### Table of mean nearest-neighbour distance and density of states near the Fermi level for crystals that contain platinum

Please find below the mean nearest-neighbour distance and density of states near the Fermi level of 7 crystals that contain platinum, which I calculated with r2SCAN in VASP 6.6.1.

```
crystal,structure,mean nearest-neighbour distance (Å),DOS within 0.2 eV of the Fermi level (states/eV per atom)
Co2NiPt,Pmmm,2.448,0.787
Al3NiCuPt,P4mm,2.546,0.279
SrPt2BiP,I4mm,2.666,0.485
BaPt5,P6/mmm,2.781,0.569
PtSi2,Pnnm,2.391,0.312
AuPt,R-3m,2.827,0.529
HfPtSi2,Pmn2_1,2.580,0.256
```

The density of states near the Fermi level does not follow the mean nearest-neighbour distance in any clear way here. The density of states near the Fermi level is highest for Co2NiPt and lowest for HfPtSi2, at 0.787 states/eV per atom and 0.256 states/eV per atom.